This table covers 14 crystals that contain chlorine. Their minimum optical phonon frequency, Young's modulus and volume per atom were obtained from calculations with PET-OMat-S in UPET 0.3.1.

```
crystal     structure  min. optical phonon at Γ (cm⁻¹)  Young's modulus (GPa)  volume per atom (Å³)
VNCl             Cmmm                             −427                    169                 13.76
Ti4HCl           P2/m                             −378                    106                 14.33
CoNiPCl          P3m1                               54                     46                 15.61
Au4N3Cl3           C2                               61                     53                 19.86
K3Co2Cl7       I4/mmm                               41                     30                 25.56
GePbCl4          R-3m                             −110                     19                 26.75
RbKLiInCl6      F-43m                              −44                     28                 27.12
Ce2Br3Cl3          Pm                               66                     35                 29.22
K3Cd2Cl7       I4/mmm                              −31                     24                 30.22
CaSnPbCl6        P312                               20                     29                 30.96
Cs2CrAgCl6      P-3m1                               37                     10                 31.30
Sr3PCl3         Pm-3m                               61                     55                 31.69
Cs3RbCl4         Cmmm                               26                     19                 36.01
Rb3BrCl2        P-6m2                               38                     17                 39.43
```

Among the crystals listed, VNCl has the highest Young's modulus, at 169 GPa, and Cs2CrAgCl6 the lowest Young's modulus, at 10 GPa. Where the volume per atom is larger, the Young's modulus is usually lower. Sr3PCl3 has a larger volume per atom than GePbCl4 (31.69 Å³ against 26.75 Å³), yet its Young's modulus is higher, at 55 GPa against 19 GPa. Following common practice, the table gives imaginary phonon frequencies as negative numbers. A structure with such a frequency is not stable in the form shown.